# Computed electron affinity, band gap and ionisation energy of selected sheets that contain sulfur

We calculated the electron affinity, band gap and ionisation energy of 11 sheets that contain sulfur with PBE0@PBE, using GPAW 26.7.0. The table shows the results. The calculations used crystal structures that had been relaxed beforehand with PBE+D3(BJ).

```
crystal	form	electron affinity (eV)	band gap (eV)	ionisation energy (eV)
HfPtS4	2 layers	4.7	2.25	6.9
SnS2	5 layers	4.7	2.89	7.6
ZrS2	2 layers	4.6	2.65	7.2
Zr3Se2S4	2 layers	4.6	2.16	6.7
HfS2	5 layers	4.6	2.56	7.1
PtSnS4	2 layers	4.3	2.69	7.0
InS	2 layers	4.1	2.79	6.9
SbAsTe2S	2 layers	3.8	1.37	5.1
MoS2	3 layers	3.7	2.17	5.8
GaS	4 layers	3.4	3.09	6.5
WS2	2 layers	3.3	2.55	5.9
```

Crystals with a higher ionisation energy mostly have a larger electron affinity as well. ZrS2 goes against this tendency: its ionisation energy is higher than that of HfPtS4 (7.2 eV against 6.9 eV), yet its electron affinity is smaller (4.6 eV against 4.7 eV). Among these crystals, the ionisation energy is highest for SnS2 (7.6 eV) and lowest for SbAsTe2S (5.1 eV).